## Band gaps of crystals of space group R3 from calculation

The table lists the band gaps of 8 crystals of space group R3, calculated with WC in FLEUR. Structural relaxation was done separately, with PBE, before these calculations. Mean atomic masses are obtained from the chemical formula, not from the calculations.

| crystal | mean atomic mass (u) | band gap (eV) |
|---|---|---|
| MgZnSi2O6 | 24.18 | 4.269 |
| CsNaPb2F6 | 68.43 | 3.745 |
| CaSc2SnO6 | 34.47 | 3.351 |
| ScInBi2O6 | 67.37 | 2.855 |
| Li2ZrTeO6 | 32.87 | 2.788 |
| MgZnSiSnO6 | 33.25 | 2.592 |
| ZrHfCd2O6 | 59.05 | 2.231 |
| Co3PtSi3Ge | 66.10 | 0.000 |

No clear link between the mean atomic mass and the band gap is apparent in these data. Of the crystals listed, MgZnSi2O6 has the largest band gap (4.269 eV) and Co3PtSi3Ge the smallest (0.000 eV).